Computed values of maximum atomic spin moments for crystals that contain chromium

Calculations with PBEsol, run in VASP, provide the maximum atomic spin moments of the 9 crystals that contain chromium listed below. The column for mean atomic mass follows from the formula of each crystal and does not depend on the calculations.

| crystal | structure | mean atomic mass (u) | max. spin moment of an atom (μB) |
|---|---|---|---|
| CrTlF3 | cubic perovskite | 62.67 | 3.666 |
| CrFeGe | P-62m | 60.16 | 1.778 |
| CeCrAsS | P4/nmm | 74.77 | 2.870 |
| ZrCr2CN2 | I4mm | 39.21 | 2.055 |
| CrCuSnS4 | Imma | 51.78 | 2.652 |
| Hf2CrCN2 | I4mm | 74.83 | 2.532 |
| Ti4Ta2CrAlC4 | P-6m2 | 56.70 | 2.554 |
| KCrF3 | I4/mcm | 29.62 | 3.695 |
| CrNi | CsCl type | 55.34 | 2.024 |

In these data the maximum atomic spin moment shows no consistent dependence on the mean atomic mass. At the upper end of the range of maximum atomic spin moments stands KCrF3 with 3.695 μB, and at the lower end CrFeGe with 1.778 μB.